Crystals with the rock-salt structure compared by net spin moments per atom

For 9 crystals with the rock-salt structure, the table gives net spin moments per atom. Everything in it was computed with HSE06 in VASP 6.6.1. The atomic positions and cells were relaxed with PBE first, and the calculations here were run on those structures. The mean atomic mass is taken from the formula, not from any of the calculations.

```
crystal  mean atomic mass (u)  net moment per atom (μB)
CrN                     33.00                     1.497
MnS                     43.50                     2.498
FeSe                    67.41                     1.999
NdO                     80.12                     1.790
HoP                     97.95                     1.999
HoS                     98.50                     1.985
HoSe                   121.95                     2.003
NdTe                   135.92                     1.682
HoTe                   146.26                     1.527
```

The mean atomic mass and the net spin moment per atom don't appear to be related in any obvious way here. MnS has the largest net spin moment per atom in the table (2.498 μB), and CrN has the smallest net spin moment per atom (1.497 μB). Look at HoS 1.985 μB, HoSe 2.003 μB, HoTe 1.527 μB: one element changes down a group, but there is no steady rise or fall in the net spin moment per atom.